### Crystals of space group R3m that contain sulfur, calculated mean nearest-neighbour distance, maximum zone-centre phonon frequency without LO shift and bulk modulus

This table covers 13 crystals of space group R3m that contain sulfur. Listed are mean nearest-neighbour distance, maximum zone-centre phonon frequency without LO shift and bulk modulus, calculated at the PBE level with VASP 6.6.1.

```
crystal	mean nearest-neighbour distance (Å)	max. phonon at Γ, no LO shift (cm⁻¹)	bulk modulus (GPa)
MgGeSeS	2.680	249.01	56.22
ZnAlInS4	2.407	441.59	74.85
Cd5Te2Se2S	2.688	257.25	40.78
MgZn4S5	2.366	385.76	66.11
SnPbSeS	2.957	181.83	37.90
Zn3Cd2SeS4	2.432	318.06	59.02
Ti4SeS7	2.406	370.91	43.88
In2CS	2.299	506.63	63.26
Al2CS	2.044	713.62	87.84
ZnCd3SeS3	2.467	270.94	55.19
ZnCdSeS	2.440	261.69	55.12
BaSrSO	2.838	298.20	54.10
MgHg4S5	2.557	337.87	51.19
```

Maximum zone-centre phonon frequency without LO shift and mean nearest-neighbour distance tend to move in opposite directions: where maximum zone-centre phonon frequency without LO shift is higher, mean nearest-neighbour distance is usually smaller. The tendency does not hold for BaSrSO and MgGeSeS. With maximum zone-centre phonon frequency without LO shift values of 298.20 cm⁻¹ and 249.01 cm⁻¹, the mean nearest-neighbour distance of BaSrSO is larger: 2.838 Å against 2.680 Å. At the top of the mean nearest-neighbour distance range is SnPbSeS with 2.957 Å. At the bottom is Al2CS with 2.044 Å.